For 7 films that contain chlorine, the ionisation energy, electron affinity and band gap were computed at the PBE+D3(BJ) level in VASP 6.6.1 and are listed here. Before these calculations, all structures had already been relaxed with PBEsol.

| crystal | crystal structure | film | ionisation energy (eV) | electron affinity (eV) | band gap (eV) |
|---|---|---|---|---|---|
| Cu5Cl3F2(110) | – | 9 Å, F at the surface | 4.750 | 4.045 | 0.70 |
| Cu5Br2Cl3(110) | – | 9 Å, Br at the surface | 5.098 | 3.974 | 1.12 |
| CsRbCl2(110) | P4/mmm | 13.5 Å | 5.743 | 1.114 | 4.63 |
| KCl(001) | rock salt | 15.6 Å | 6.223 | 1.151 | 5.07 |
| Na2BrCl(110) | P4/mmm | 11.5 Å | 6.557 | 1.889 | 4.67 |
| Mg2BrCl3(11-20) | P-6m2 | 6.5 Å | 6.658 | 3.574 | 3.08 |
| KClO4(001) | Pnma | 3.6 Å | 7.320 | 1.791 | 5.53 |

The largest band gap in the table was found for KClO4(001), at 5.53 eV. The smallest band gap was that of Cu5Cl3F2(110), at 0.70 eV. On the whole, the band gap tended to be larger where the ionisation energy was higher. The trend did not hold for Mg2BrCl3(11-20) and KCl(001): Mg2BrCl3(11-20) had the higher ionisation energy (6.658 eV, against 6.223 eV for KCl(001)), but its band gap, 3.08 eV, was smaller than that of KCl(001), 5.07 eV.